## Arsenic-doped crystals compared by distance to the site's neighbours, change in volume per atom and substitution energy

The table below lists the distance to the site's neighbours, change in volume per atom and substitution energy of 9 arsenic-doped crystals. All values were calculated with PBEsol in VASP.

| crystal | crystal structure | defect | mean distance to neighbours (Å) | change in volume (%) | substitution energy (eV) |
|---|---|---|---|---|---|
| SrSi2 | CdI2 type | As-doped, cell of 27 atoms | 2.504 | 0.545 | 0.01 |
| Zn2BeHgTe4 | Pmm2 | As-doped, cell of 32 atoms | 2.414 | -1.793 | 0.79 |
| PdS | P4_2/m | As-doped, cell of 32 atoms | 2.407 | 0.795 | 1.13 |
| TiSb2 | I4/mcm | As-doped, cell of 24 atoms | 2.805 | -1.299 | -0.06 |
| CrCuS2 | R3m | As-doped, cell of 28 atoms | 2.365 | 0.674 | 1.73 |
| Pt2MoSi3 | Pmc2_1 | As-doped, cell of 24 atoms | 2.633 | 1.019 | 1.15 |
| Al2Se3 | R3 | As-doped, cell of 40 atoms | 2.470 | -0.033 | 1.08 |
| Si7Ge | R3 | As-doped, −1.5% biaxial strain in the (0001) plane, cell of 32 atoms | 2.434 | 0.228 | 0.16 |
| Ga2InN3 | R3 | As-doped, cell of 24 atoms | 2.395 | 5.856 | 1.47 |

The substitution energy and the distance to the site's neighbours tend to move in opposite directions here: a higher substitution energy usually comes with a smaller distance to the site's neighbours. As-doped Pt2MoSi3 and As-doped Zn2BeHgTe4 go against this trend. As-doped Pt2MoSi3 has the higher substitution energy of the two (1.15 eV against 0.79 eV), yet its distance to the site's neighbours (2.633 Å) is larger than that of As-doped Zn2BeHgTe4 (2.414 Å). The distance to the site's neighbours is largest for As-doped TiSb2 (2.805 Å) and smallest for As-doped CrCuS2 (2.365 Å). For the defects, two points apply: they are neutral, and their energies are for atoms exchanged with the pure elements.